### Longitudinal speed of sound, transverse speed of sound and lattice parameter a for crystals with the rock-salt structure

Here we collect 14 crystals with the rock-salt structure. For each one the table gives the longitudinal speed of sound, transverse speed of sound and lattice parameter a, calculated with PET-OMat-S using UPET.

| crystal | longitudinal speed of sound (km/s) | transverse speed of sound (km/s) | a (Å) |
|---|---|---|---|
| CsF | 2.8 | 1.50 | 6.12 |
| InTe | 3.3 | 1.70 | 6.29 |
| NaBr | 3.4 | 1.93 | 6.04 |
| GaAs | 3.7 | 1.76 | 5.39 |
| GeSb | 3.8 | 1.73 | 5.83 |
| CdS | 4.4 | 2.38 | 5.50 |
| BaO | 4.5 | 2.54 | 5.61 |
| SnO | 4.6 | 2.21 | 5.12 |
| TbO | 4.7 | 2.74 | 4.85 |
| TaP | 5.0 | 2.59 | 5.06 |
| YO | 6.1 | 3.65 | 4.81 |
| CoO | 6.4 | 3.31 | 4.29 |
| ScS | 6.5 | 3.33 | 5.22 |
| CrC | 9.1 | 5.32 | 4.07 |

Among these crystals, InTe has the largest lattice parameter a (6.29 Å) and CrC the smallest (4.07 Å). On the whole, a larger lattice parameter a goes with a lower longitudinal speed of sound in this table. Expect some exceptions. The tendency does not hold for ScS and TbO. The lattice parameter a of ScS is 5.22 Å and that of TbO is 4.85 Å, but the longitudinal speed of sound of ScS (6.5 km/s) is higher than that of TbO (4.7 km/s).